Crystals of space group Cm: calculated mean nearest-neighbour distance and formation energy

We calculated the mean nearest-neighbour distance and formation energy of 11 crystals of space group Cm with PBEsol in GPAW. The results are collected in the table below.

```json
[
  {"crystal": "SiGeSn", "mean nearest-neighbour distance (Å)": 2.4681, "formation energy (eV/atom)": 0.07},
  {"crystal": "AlIn2Sb2P", "mean nearest-neighbour distance (Å)": 2.5310, "formation energy (eV/atom)": -0.15},
  {"crystal": "Si5Sn2C3", "mean nearest-neighbour distance (Å)": 2.0203, "formation energy (eV/atom)": 0.28},
  {"crystal": "Si5GePb2", "mean nearest-neighbour distance (Å)": 2.4622, "formation energy (eV/atom)": 0.28},
  {"crystal": "Cu2GeSe3", "mean nearest-neighbour distance (Å)": 2.3713, "formation energy (eV/atom)": -0.18},
  {"crystal": "Ti2MoSi5Ge", "mean nearest-neighbour distance (Å)": 2.6204, "formation energy (eV/atom)": -0.48},
  {"crystal": "Mg2ZnCdTe4", "mean nearest-neighbour distance (Å)": 2.7056, "formation energy (eV/atom)": -0.59},
  {"crystal": "Ge5Te3S2", "mean nearest-neighbour distance (Å)": 2.6348, "formation energy (eV/atom)": -0.16},
  {"crystal": "Ge6SnC", "mean nearest-neighbour distance (Å)": 2.2622, "formation energy (eV/atom)": 0.31},
  {"crystal": "Sn2SeS", "mean nearest-neighbour distance (Å)": 2.6734, "formation energy (eV/atom)": -0.47},
  {"crystal": "TaNbAsP", "mean nearest-neighbour distance (Å)": 2.5366, "formation energy (eV/atom)": -0.87}
]
```

The mean nearest-neighbour distance is largest for Mg2ZnCdTe4, at 2.7056 Å, and smallest for Si5Sn2C3, at 2.0203 Å. Crystals with a higher formation energy mostly have a smaller mean nearest-neighbour distance. This is a tendency, not a strict rule. The tendency does not hold for Sn2SeS and TaNbAsP. For Sn2SeS, the formation energy is -0.47 eV/atom and the mean nearest-neighbour distance is 2.6734 Å. For TaNbAsP, they are -0.87 eV/atom and 2.5366 Å. So Sn2SeS has the higher formation energy but the larger mean nearest-neighbour distance.